Elemental crystals: density and volume per atom

For 13 elemental crystals, density and volume per atom were calculated with PBEsol+D3(BJ) using GPAW. The results are listed below.

```json
[
  {"crystal": "Au", "structure": "fcc", "density (g/cm³)": 19.570, "volume per atom (Å³)": 16.7},
  {"crystal": "Bi", "structure": "Pm-3m", "density (g/cm³)": 10.827, "volume per atom (Å³)": 32.1},
  {"crystal": "Zn", "structure": "hcp", "density (g/cm³)": 8.165, "volume per atom (Å³)": 13.3},
  {"crystal": "Zn", "structure": "R-3m", "density (g/cm³)": 8.085, "volume per atom (Å³)": 13.4},
  {"crystal": "Sb", "structure": "Pm-3m", "density (g/cm³)": 7.410, "volume per atom (Å³)": 27.3},
  {"crystal": "Se", "structure": "Pm-3m", "density (g/cm³)": 6.276, "volume per atom (Å³)": 20.9},
  {"crystal": "Sn", "structure": "diamond", "density (g/cm³)": 5.868, "volume per atom (Å³)": 33.6},
  {"crystal": "Ge", "structure": "diamond", "density (g/cm³)": 5.383, "volume per atom (Å³)": 22.4},
  {"crystal": "C", "structure": "diamond", "density (g/cm³)": 3.593, "volume per atom (Å³)": 5.6},
  {"crystal": "S", "structure": "Pm-3m", "density (g/cm³)": 3.346, "volume per atom (Å³)": 15.9},
  {"crystal": "Al", "structure": "bcc", "density (g/cm³)": 2.809, "volume per atom (Å³)": 15.9},
  {"crystal": "Mg", "structure": "bcc", "density (g/cm³)": 1.905, "volume per atom (Å³)": 21.2},
  {"crystal": "Mg", "structure": "fcc", "density (g/cm³)": 1.881, "volume per atom (Å³)": 21.5}
]
```

The data show no consistent pattern between volume per atom and density. The density follows from two quantities: the mean atomic mass in u and the volume per atom in Å³. Their ratio, times 1.6605, is the density in g/cm³. Of all entries, Au shows the highest density and Mg (fcc) the lowest: 19.570 g/cm³ against 1.881 g/cm³.